The following table holds 16 crystals of three elements together with their net spin moment per atom, degree of spin polarisation near the Fermi level and Fermi velocity, all calculated by me with PBE in GPAW.

| crystal | structure | net moment per atom (μB) | degree of spin polarisation (%) | mean Fermi velocity (×10⁵ m/s) |
|---|---|---|---|---|
| CoNiPd2 | P4/mmm | 0.842 | 82 | 2.21 |
| NbMn2Al | Heusler | 0.500 | 97 | 2.28 |
| VMnSb2 | P-3m1 | 1.129 | 37 | 2.40 |
| Fe2CoNi | P3m1 | 1.831 | 60 | 2.48 |
| CoCu2Ru | Heusler | 0.766 | 44 | 2.56 |
| Co2NiPd | Pmmm | 1.187 | 77 | 2.67 |
| Fe2CoPt | P2/m | 1.871 | 66 | 2.74 |
| FeNi2Pt | P-3m1 | 1.089 | 66 | 2.89 |
| AlFeNi2 | P4/mmm | 0.846 | 51 | 3.15 |
| Co2PdPt | Cmmm | 1.136 | 70 | 3.17 |
| CdNiSe2 | R3m | 0.267 | 30 | 3.17 |
| TiMnSb2 | P-3m1 | 0.921 | 13 | 3.37 |
| MgTiCu2 | P4/mmm | 0.121 | 23 | 3.67 |
| Fe2PdPt | I4/mmm | 1.669 | 50 | 4.23 |
| Al2CoCu | P4mm | 0.148 | 1 | 4.84 |
| Mn2PbSb | P-6m2 | 1.599 | 9 | 4.85 |

- Among these crystals, the Fermi velocity of Mn2PbSb is highest, at 4.85 ×10⁵ m/s, while that of CoNiPd2 is lowest, at 2.21 ×10⁵ m/s.
- The degree of spin polarisation near the Fermi level and the Fermi velocity tend to move in opposite directions: where the degree of spin polarisation near the Fermi level is higher, the Fermi velocity is mostly lower.
- Not every pair follows this. For Co2PdPt the degree of spin polarisation near the Fermi level is 70 % and for VMnSb2 it is 37 %, so Co2PdPt has the higher degree of spin polarisation near the Fermi level, yet the Fermi velocity of Co2PdPt, 3.17 ×10⁵ m/s, is higher than that of VMnSb2, 2.40 ×10⁵ m/s.